**Films that contain phosphorus: ionisation energy, surface energy, band gap and mean nearest-neighbour distance**

Listed here are 8 films that contain phosphorus with their ionisation energy, surface energy, band gap and mean nearest-neighbour distance, as calculated with PBE in VASP.

| crystal | crystal structure | film | ionisation energy (eV) | surface energy (J/m²) | band gap (eV) | mean nearest-neighbour distance (Å) |
|---|---|---|---|---|---|---|
| In3SbAsP(11-20) | P3m1 | 8.9 Å | 4.85 | 0.374 | 0.819 | 2.6476 |
| AlGa2As2P(11-20) | P3m1 | 8.0 Å | 5.21 | 0.636 | 1.174 | 2.4113 |
| Ga6AsP5(100) | C2 | 17.6 Å | 5.21 | 0.741 | 1.063 | 2.3788 |
| Mg4PBr5(10-10) | P-62m | 20.4 Å | 5.53 | 0.078 | 2.041 | 2.5630 |
| Al3PN2(100) | Imm2 | 8.4 Å | 5.38 | 1.117 | 1.672 | 1.9440 |
| MgSnP2(110) | I-42d | 8.4 Å | 5.43 | 0.669 | 1.128 | 2.5003 |
| Ga5SbP4(100) | Imm2 | 4.0 Å | 5.41 | 0.479 | 1.710 | 2.3466 |
| AlP(110) | zinc blende | 9.7 Å | 5.71 | 0.897 | 1.048 | 2.3551 |

I see a general tendency for the mean nearest-neighbour distance to be smaller in crystals whose surface energy is higher. Compare Ga6AsP5(100) and Ga5SbP4(100). Although the surface energy of Ga6AsP5(100) (0.741 J/m²) is higher than that of Ga5SbP4(100) (0.479 J/m²), the mean nearest-neighbour distance of Ga6AsP5(100) (2.3788 Å) is larger than that of Ga5SbP4(100) (2.3466 Å). The 3 crystals that contain aluminium have a mean surface energy of 0.883 J/m². The others average 0.468 J/m². Of the crystals listed, Al3PN2(100) has the highest surface energy, 1.117 J/m², and Mg4PBr5(10-10) the lowest, 0.078 J/m².